Debye temperature and elastic constant C13 for crystals of space group R-3 that contain oxygen

Each of the 7 crystals of space group R-3 that contain oxygen below appears with its Debye temperature and elastic constant C13, computed with PBEsol in GPAW 26.7.0.

| crystal | elastic Debye temperature (K) | C13 (GPa) |
|---|---|---|
| GePbB2O6 | 464.67 | 93.7 |
| ZrCu2WO6 | 395.84 | 166.2 |
| CaMgSi2O6 | 723.92 | 32.4 |
| HfZnO3 | 336.46 | 103.4 |
| CaAl2SnO6 | 579.72 | 43.3 |
| LaMg2TaO6 | 514.14 | 95.4 |
| CaMgGe2O6 | 565.23 | 35.5 |

For elastic constant C13, the extremes are ZrCu2WO6 with 166.2 GPa and CaMgSi2O6 with 32.4 GPa. Crystals with a higher elastic constant C13 mostly have a lower Debye temperature. One case against the tendency: ZrCu2WO6, with a higher elastic constant C13 than HfZnO3 (166.2 GPa against 103.4 GPa), has a Debye temperature of 395.84 K, which is higher than the 336.46 K of HfZnO3. Split by whether they contain calcium, the crystals give mean values of elastic constant C13 of 37.1 GPa for the 3 that do and 114.7 GPa for those that do not.